**Density and volume per atom of crystals of space group R3m**

The table lists density and volume per atom for 7 crystals of space group R3m, calculated with LDA in SIESTA 5.4.2. The column for mean atomic mass is taken from the formula, not from the calculations.

```
crystal      mean atomic mass (u)  density (g/cm³)  volume per atom (Å³)
Si3Sn                       50.74              3.6                 23.19
Si3C                        24.07              2.8                 14.15
Ge2BiSb3Te8                124.31              6.9                 29.87
TiNbN2                      42.20              5.7                 12.26
GaB4PN4                     20.00              4.2                  7.91
InBSbN                      65.35              6.4                 16.87
In5Sb4P                    109.21              5.6                 32.13
```

No crystal here exceeds the volume per atom of In5Sb4P, which is 32.13 Å³, and none falls below that of GaB4PN4, which is 7.91 Å³. In most pairs, the crystal with the larger volume per atom also has the higher mean atomic mass. The tendency does not hold for Si3Sn and InBSbN. The volume per atom of Si3Sn is larger, at 23.19 Å³ against 16.87 Å³, but its mean atomic mass is lower: 50.74 u against 65.35 u. Of the crystals in the table, 3 contain nitrogen. Their mean volume per atom is 12.35 Å³, and that of the others is 24.84 Å³.